Calculated formation energy and maximum atomic spin moment of crystals of space group Pmc2_1

Calculations with PBE+U, run in VASP, supplied the formation energy and maximum atomic spin moment of the 16 crystals of space group Pmc2_1 collected in the table below. One column stands apart: the mean atomic mass is read off the formula, not obtained from the calculations. It is worth keeping in mind that such calculations do not reveal whether every one of these crystals can be synthesised. Some are known only as theoretical structures.

| crystal | mean atomic mass (u) | formation energy (eV/atom) | max. spin moment of an atom (μB) |
|---|---|---|---|
| CsRbV2F10 | 36.4 | -3.171 | 0.99 |
| Cs2MnCrF10 | 40.2 | -2.852 | 2.95 |
| CsMnF5 | 40.4 | -2.795 | 2.96 |
| RbNb2CrO7 | 39.6 | -2.681 | 3.01 |
| CsNb2CrO7 | 43.9 | -2.679 | 3.01 |
| LiLaCr2O6 | 34.6 | -2.523 | 2.23 |
| LiZrNiO4 | 31.6 | -2.417 | 1.30 |
| MnInTl4F9 | 77.2 | -2.413 | 4.67 |
| GdFe2BiO6 | 57.4 | -2.252 | 6.84 |
| KV2BiO7 | 42.0 | -2.204 | 0.00 |
| RbV2BiO7 | 46.2 | -2.203 | 0.00 |
| CaGdPt2B2 | 101.5 | -0.594 | 6.95 |
| K2EuZnSb2 | 89.8 | -0.580 | 6.74 |
| Eu2Zn3Sn | 103.1 | -0.399 | 6.75 |
| Eu2Zn3Ge | 95.4 | -0.392 | 6.74 |
| Eu2Zn3Si | 88.0 | -0.337 | 6.74 |

Among the 3 entries that contain vanadium, the mean maximum atomic spin moment is 0.33 μB, while for the others it is 4.68 μB. Broadly speaking, a higher mean atomic mass goes hand in hand with a larger maximum atomic spin moment in this table. The comparison between RbV2BiO7 and RbNb2CrO7 breaks the pattern. The mean atomic mass is 46.2 u for RbV2BiO7 and 39.6 u for RbNb2CrO7, but the maximum atomic spin moment of RbV2BiO7, 0.00 μB, is smaller than the 3.01 μB found for RbNb2CrO7.